The table lists the formation energy, estimated Vickers hardness, lattice parameter a and longitudinal speed of sound of 8 crystals of space group P-4m2, calculated with SevenNet-l3i5 in SevenNet.

| crystal | formation energy (eV/atom) | estimated Vickers hardness (GPa) | a (Å) | longitudinal speed of sound (km/s) |
|---|---|---|---|---|
| In2SbP | -0.1580 | 3.06 | 4.4360 | 3.8 |
| GaInAs2 | -0.2817 | 3.89 | 4.2214 | 4.1 |
| Ga2SbAs | -0.2190 | 3.53 | 4.2168 | 3.9 |
| Ge3Sn | 0.0141 | 2.82 | 4.1993 | 3.9 |
| SiGe2Sn | 0.0305 | 3.71 | 4.1338 | 4.5 |
| Al2SbP | -0.3410 | 4.47 | 4.1316 | 5.5 |
| Ga2SbP | -0.2272 | 4.57 | 4.1304 | 4.5 |
| SiGe3 | 0.0021 | 5.04 | 4.0094 | 5.1 |

Ordered by longitudinal speed of sound, the crystals fall roughly into the same order of estimated Vickers hardness. Compared with In2SbP, Ge3Sn has a higher longitudinal speed of sound (3.9 km/s against 3.8 km/s) but a lower estimated Vickers hardness (2.82 GPa against 3.06 GPa), contrary to the trend. Along the series Al2SbP 4.47 GPa, Ga2SbP 4.57 GPa, In2SbP 3.06 GPa, only one element changes, moving down a group, but the estimated Vickers hardness does not change in one direction. Among these crystals, the estimated Vickers hardness is highest for SiGe3 (5.04 GPa) and lowest for Ge3Sn (2.82 GPa).